Crystals of four elements: volume per atom, effective electron mass, density and minimum direct gap

For 15 crystals of four elements, volume per atom, effective electron mass, density and minimum direct gap were computed with GPAW at the PBEsol level and are collected below. Whether each of these crystals can be synthesised is not settled by such calculations. Some of them exist only on paper.

| crystal | structure | volume per atom (Å³) | electron mass (mₑ) | density (g/cm³) | minimum direct gap (eV) |
|---|---|---|---|---|---|
| SrTiAl2O6 | P4/mmm | 9.88 | 0.89 | 4.8 | 0.9 |
| K2CaC2O6 | R-3m | 13.61 | 0.87 | 2.6 | 4.4 |
| LaYSc2O6 | R32 | 12.65 | 0.85 | 5.4 | 3.9 |
| K2MgCl2F2 | I4/mmm | 23.04 | 0.50 | 2.2 | 5.3 |
| MgHfAl2O6 | R32 | 9.44 | 0.48 | 6.2 | 3.7 |
| BaSr2Hf3O9 | P-3m1 | 14.12 | 0.46 | 7.8 | 3.8 |
| RbYSO | Pmm2 | 27.59 | 0.44 | 3.3 | 1.4 |
| Mg6TeSeS4 | P3 | 24.64 | 0.23 | 2.7 | 2.6 |
| NaLaSn2O6 | P4/mmm | 13.14 | 0.22 | 6.3 | 2.3 |
| Rb2Mg2SbP | P4mm | 29.57 | 0.17 | 3.5 | 1.1 |
| Be2Cd4Se3S3 | P3m1 | 22.53 | 0.14 | 4.9 | 1.0 |
| Ga2Cu2TeS3 | C2 | 20.42 | 0.09 | 5.0 | 0.5 |
| AlGaAg2Te4 | Pc | 29.80 | 0.07 | 5.7 | 0.6 |
| ZnCd3Te2Se2 | Pm | 29.33 | 0.06 | 5.8 | 0.4 |
| Zn2CdHgTe4 | Cm | 30.80 | 0.04 | 6.4 | 0.5 |

The data show a tendency for volume per atom to be smaller where effective electron mass is larger. For K2MgCl2F2 and NaLaSn2O6, the trend is reversed: 0.50 mₑ against 0.22 mₑ in effective electron mass, but 23.04 Å³ against 13.14 Å³ in volume per atom, so the volume per atom of K2MgCl2F2 is larger. A further exception is RbYSO: its effective electron mass of 0.44 mₑ is larger than the 0.09 mₑ of Ga2Cu2TeS3, yet its volume per atom of 27.59 Å³ is larger than that of Ga2Cu2TeS3 (20.42 Å³).